This table holds calculated Poisson's ratio, formation energy and shear modulus for 12 crystals that contain tungsten. The method was PET-MAD-S 1.6, run in UPET.

```
crystal            Poisson's ratio  formation energy (eV/atom)  shear modulus (GPa)
NbWSi4 (C2/m)               0.1516                       -0.38                158.9
TiWCN (Pmm2)                0.1876                       -0.76                221.7
WMoB4 (P-6m2)               0.2031                       -0.41                194.2
VWB4 (Pmma)                 0.2285                       -0.43                167.4
Ti3VWSi3 (P6_322)           0.2356                       -0.73                105.5
WMo2C3 (R32)                0.2423                       -0.19                177.2
NbAl10W (P312)              0.2510                       -0.21                 66.5
Zr2WMo3N6 (Cm)              0.2693                       -0.85                142.1
PtIrW2 (Pmm2)               0.2730                       -0.30                146.9
TiWCN (Cm)                  0.2871                       -0.77                128.2
HfW2MoSi5 (Cm)              0.2950                       -0.22                 92.8
VWCN (R3m)                  0.3115                       -0.43                118.2
```

The Poisson's ratio ranges from 0.1516 for NbWSi4 to 0.3115 for VWCN. Where the Poisson's ratio is higher, the shear modulus is mostly lower. PtIrW2 and Ti3VWSi3 break the tendency. With 0.2730, the Poisson's ratio of PtIrW2 is higher than the 0.2356 of Ti3VWSi3. Its shear modulus, 146.9 GPa, is higher than the 105.5 GPa of Ti3VWSi3.